For 6 crystals that contain oxygen, volume per atom, Debye temperature and formation energy were computed with MACE 0.3.16 at the MACE-MPA-0 level and are collected below. No calculation enters the mean atomic mass, which is fixed by the formula.

| crystal | structure | mean atomic mass (u) | volume per atom (Å³) | elastic Debye temperature (K) | formation energy (eV/atom) |
|---|---|---|---|---|---|
| Ba2TiNbO6 | Fm-3m | 51 | 13.80 | 520 | −3.09 |
| LiPbIO | C2/m | 89 | 26.98 | 125 | −1.34 |
| LiTa2AgO6 | R-3 | 57 | 11.80 | 463 | −2.49 |
| LuYSi2O7 | C2/m | 39 | 13.07 | 504 | −3.43 |
| GdGa2InO6 | Cm | 51 | 13.00 | 376 | −2.24 |
| AlIn3O6 | R-3 | 47 | 12.06 | 472 | −2.02 |

We find the lowest Debye temperature for LiPbIO, 125 K, and the highest for Ba2TiNbO6, 520 K. Crystals with a higher formation energy tend to have a lower Debye temperature. Compared with LuYSi2O7, Ba2TiNbO6 has a higher formation energy (−3.09 eV/atom versus −3.43 eV/atom) and yet a higher Debye temperature (520 K versus 504 K).